**Table of maximum zone-centre phonon frequency without LO shift and formation energy for crystals of space group Cm**

For 17 crystals of space group Cm, the table gives the maximum zone-centre phonon frequency without LO shift and formation energy as calculated in UPET at the PET-OMAD-S level. The mean atomic mass was obtained from the formula and is not an output of the runs.

| crystal | max. phonon at Γ, no LO shift (cm⁻¹) | mean atomic mass (u) | formation energy (eV/atom) |
|---|---|---|---|
| Nb2MoSi4Ge2 | 346.5 | 59.9 | -0.4759 |
| Zr2HfMoC4 | 680.1 | 63.1 | -0.7389 |
| Ca2Si2As3Br3 | 401.9 | 60.1 | -0.7019 |
| Ga4SbAs2P3 | 366.2 | 64.3 | -0.1503 |
| Ga7As3P4 | 363.0 | 59.8 | -0.3594 |
| Mg2Zn2Te3S | 340.1 | 74.3 | -0.6951 |
| TaNbBi2 | 213.2 | 173.0 | 0.3631 |
| Ge3SnS4 | 279.1 | 58.1 | -0.3405 |
| YScGaN3 | 656.3 | 40.9 | -1.2978 |
| Ga2SbAs2P | 342.3 | 73.7 | -0.0442 |
| Si3GeSn3 | 452.9 | 73.3 | 0.0976 |
| In2Ag2Si | 197.7 | 94.7 | 0.1635 |
| Bi2Sb2Te3S3 | 237.8 | 114.0 | -0.2140 |
| Al7InAs3P5 | 444.0 | 42.7 | -0.4678 |
| InB7As3P5 | 774.2 | 35.6 | -0.1047 |
| Al4Ga2Sb3As3 | 352.5 | 69.8 | -0.2329 |
| Al2Ga3InN6 | 749.2 | 38.5 | -0.7722 |

The maximum zone-centre phonon frequency without LO shift is highest for InB7As3P5, at 774.2 cm⁻¹, and lowest for In2Ag2Si, at 197.7 cm⁻¹. The mean atomic mass and the maximum zone-centre phonon frequency without LO shift tend to move in opposite directions: a higher mean atomic mass usually comes with a lower maximum zone-centre phonon frequency without LO shift. Si3GeSn3 and Ge3SnS4 go against this tendency. Si3GeSn3 has the higher mean atomic mass (73.3 u against 58.1 u), yet its maximum zone-centre phonon frequency without LO shift is higher: 452.9 cm⁻¹ against 279.1 cm⁻¹. With a mean atomic mass of 63.1 u for Zr2HfMoC4 and 64.3 u for Ga4SbAs2P3, the two are close, yet their maximum zone-centre phonon frequencies without LO shift differ: 680.1 cm⁻¹ against 366.2 cm⁻¹.